Elastic constant C11, formation energy, density and elastic constant C12 of crystals that contain germanium

Here we report the elastic constant C11, formation energy, density and elastic constant C12 for 8 crystals that contain germanium, all calculated with SevenNet-0 using SevenNet 0.13.0.

```
crystal	C11 (GPa)	formation energy (eV/atom)	density (g/cm³)	C12 (GPa)
Si4GeSnC4 (R3m)	248.00	0.2100	4.4	97.9
Si4Ge5Pb (I-4m2)	88.76	0.0749	4.7	42.9
CoSiGe (half-Heusler)	160.67	-0.3119	6.4	127.1
Co2Ni2SiGe (P3m1)	255.33	-0.3632	8.3	226.9
NiPdGe (P-62m)	170.67	-0.3454	9.5	171.8
NiPd2RuGe2 (P4/nmm)	171.90	-0.3985	9.8	161.0
Ti3Pt3Si2Ge (P-6)	236.22	-0.9298	10.2	162.6
Ir3Ge (I4/mcm)	367.04	-0.0562	18.6	234.3
```

- The data show a tendency for the elastic constant C11 to follow the elastic constant C12, so crystals with a higher elastic constant C12 mostly show a higher elastic constant C11.
- The tendency does not hold for NiPdGe and Si4GeSnC4. Although NiPdGe has a higher elastic constant C12 (171.8 GPa, against 97.9 GPa for Si4GeSnC4), its elastic constant C11 of 170.67 GPa is lower than the 248.00 GPa of Si4GeSnC4.
- At 367.04 GPa, the elastic constant C11 of Ir3Ge is the highest in the table. Si4Ge5Pb sits at the other end with 88.76 GPa.